**Calculated elastic constant C11, mean nearest-neighbour distance, Poisson's ratio and density of states near the Fermi level of crystals of three elements**

Listed here are the elastic constant C11, mean nearest-neighbour distance, Poisson's ratio and density of states near the Fermi level of 7 crystals of three elements, as obtained from HSE06 calculations run in the unnamed plane-wave code.

| crystal | C11 (GPa) | mean nearest-neighbour distance (Å) | Poisson's ratio | DOS within 0.2 eV of the Fermi level (states/eV per atom) |
|---|---|---|---|---|
| TaCrN (P4/nmm) | 677.9 | 2.1036 | 0.243 | 0.27 |
| Nb6CN2 (P-31m) | 456.4 | 2.1553 | 0.294 | 0.27 |
| Ti2TaSi2 (P4/mbm) | 388.9 | 2.4967 | 0.229 | 0.32 |
| ScHfSn (P4/nmm) | 123.8 | 3.0072 | 0.302 | 0.41 |
| Al2Ru3Mo3 (R32) | 380.3 | 2.4795 | 0.325 | 0.45 |
| Mg2Sc6N (Fm-3m) | 107.7 | 2.4332 | 0.195 | 0.54 |
| La2CdCu (P4/mmm) | 64.6 | 3.2431 | 0.313 | 0.88 |

As a rule, the density of states near the Fermi level is lower where the elastic constant C11 is higher, though the rule is not strict. The tendency does not hold for Al2Ru3Mo3 and ScHfSn. With 380.3 GPa against 123.8 GPa, Al2Ru3Mo3 has the higher elastic constant C11, but with 0.45 states/eV per atom against 0.41 states/eV per atom, its density of states near the Fermi level is higher. No crystal in the table exceeds the elastic constant C11 of TaCrN, which is 677.9 GPa, and none falls below that of La2CdCu, which is 64.6 GPa.